### Calculated defect formation energy, maximum shift of a host atom and outward shift of the neighbours for point defects in crystals that contain cadmium

Below you will find 8 point defects in crystals that contain cadmium with their defect formation energy, maximum shift of a host atom and outward shift of the neighbours, all of them computed with SevenNet-l3i5 in SevenNet.

| crystal | crystal structure | defect | defect formation energy (eV) | max. shift of a host atom (Å) | mean outward shift of neighbours (Å) |
|---|---|---|---|---|---|
| Mg3Zn2CdO6 | P3m1 | Cd-on-Zn antisite (site 1 of 2), cell of 36 atoms | 0.999 | 0.189 | 0.2 |
| ZnCd2HgS4 | P3m1 | Cd-on-Zn antisite, cell of 32 atoms | 0.120 | 0.156 | 0.1 |
| Zn4CdTe4Se | R3m | Cd-on-Te antisite (site 4 of 4), cell of 30 atoms | 2.228 | 0.113 | 0.1 |
| In2CdO4 | spinel | Cd vacancy, cell of 27 atoms | 5.140 | 0.093 | 0.1 |
| Zn2Cd3SeS4 | R3m | Zn vacancy (next to 3 S and 1 Se), cell of 29 atoms | 3.136 | 0.226 | 0.0 |
| Cd2SeS | P3m1 | Cd vacancy (next to 4 S), cell of 31 atoms | 3.097 | 0.129 | -0.1 |
| BeCd3Se2S2 | P3m1 | S-on-Se antisite (next to 3 Be and 1 Cd), cell of 32 atoms | 0.087 | 0.108 | -0.1 |
| ZnCd2SeS2 | P3m1 | Cd vacancy (next to 1 S and 3 Se), cell of 23 atoms | 2.633 | 0.342 | -0.3 |

The maximum shift of a host atom does not follow the outward shift of the neighbours in any obvious pattern here. The defects are neutral, and their energies are for atoms exchanged with the pure elements.